## Change in volume per atom and distance to the site's neighbours of gallium-doped crystals

Here are calculated values for 12 gallium-doped crystals, covering change in volume per atom and distance to the site's neighbours, obtained with r2SCAN using VASP.

| crystal | crystal structure | defect | change in volume (%) | mean distance to neighbours (Å) |
|---|---|---|---|---|
| Cu2HgGeS4 | I-42m | Ga-doped, cell of 32 atoms | −0.81 | 2.34 |
| MgSnAsP | I2_12_12_1 | Ga-doped, cell of 32 atoms | −1.37 | 2.43 |
| Cd4Se3S | P-43m | Ga-doped, cell of 32 atoms | −0.25 | 2.44 |
| SrSi2 | P4_332 | Ga-doped, cell of 24 atoms | 0.34 | 2.45 |
| LaPt3Si | P4mm | Ga-doped, cell of 30 atoms | 0.60 | 2.47 |
| Cr2CdSe4 | spinel | Ga-doped, cell of 28 atoms | −0.77 | 2.49 |
| AlInSbAs | P3m1 | Ga-doped, cell of 36 atoms | −0.09 | 2.61 |
| ZrPtSn | half-Heusler | Ga-doped, cell of 48 atoms | −0.41 | 2.72 |
| PtSb2 | Pa-3 | Ga-doped, cell of 24 atoms | 1.81 | 2.79 |
| Mg3Cd3Te5Se | P3m1 | Ga-doped, cell of 36 atoms | 0.11 | 2.79 |
| Ti3Sn | P6_3/mmc | Ga-doped, cell of 24 atoms | −1.51 | 2.87 |
| CaHg | CsCl type | Ga-doped, cell of 32 atoms | −0.41 | 3.22 |

There is no obvious connection between the change in volume per atom and the distance to the site's neighbours across these crystals.